Linear thermal expansion coefficient at 300 K and electronic permittivity in a set of crystals of space group R3m

Here are 7 crystals of space group R3m. For each one the table gives the linear thermal expansion coefficient at 300 K and electronic permittivity. These are calculated values, from PBEsol runs in VASP 6.6.1.

```
crystal   linear thermal expansion at 300 K (×10⁻⁶/K)  electronic relative permittivity
AlBPN                                               3                               7.3
Al4AsP3                                             3                               8.6
KBrO3                                              49                               3.1
Rb2IBrO6                                           49                               3.4
ScInN2                                              4                               7.1
MgZnTe2                                             7                               7.2
MgZnSe2                                             6                               6.0
```

Compare the electronic permittivity with the linear thermal expansion coefficient at 300 K. In most cases the crystal whose electronic permittivity is higher has the smaller linear thermal expansion coefficient at 300 K. Compare MgZnTe2 and ScInN2. MgZnTe2 has the higher electronic permittivity, 7.2 against 7.1. But its linear thermal expansion coefficient at 300 K, 7 ×10⁻⁶/K, is larger than the 4 ×10⁻⁶/K of ScInN2. The electronic permittivity ranges from 3.1 for KBrO3 to 8.6 for Al4AsP3.